Calculations with r2SCAN in VASP 6.6.1 give the density, mean nearest-neighbour distance and net spin moment per atom listed below for 7 crystals that contain nickel.

| crystal | density (g/cm³) | mean nearest-neighbour distance (Å) | net moment per atom (μB) |
|---|---|---|---|
| FeNi2Ir3Si3 (P3m1) | 11.17 | 2.330 | 0.4 |
| Ni7Cu (Fm-3m) | 9.28 | 2.467 | 0.5 |
| GaNi3 (Cu3Au type) | 9.20 | 2.503 | 0.2 |
| MnFeCo3Ni3 (P-4m2) | 8.58 | 2.479 | 1.8 |
| La2NiSnO6 (P4/mmm) | 7.17 | 2.125 | 0.2 |
| Sr2NiMoO6 (I4/m) | 5.82 | 2.068 | 0.2 |
| Ca2NiN2 (I4/mmm) | 3.61 | 2.034 | 0.0 |

The mean nearest-neighbour distance ranges from 2.034 Å for Ca2NiN2 to 2.503 Å for GaNi3. The table shows a tendency for the density to be higher in crystals whose mean nearest-neighbour distance is larger. The tendency does not hold for every pair. For GaNi3, the mean nearest-neighbour distance is larger than for FeNi2Ir3Si3 (2.503 Å and 2.330 Å), but the density is lower (9.20 g/cm³ and 11.17 g/cm³).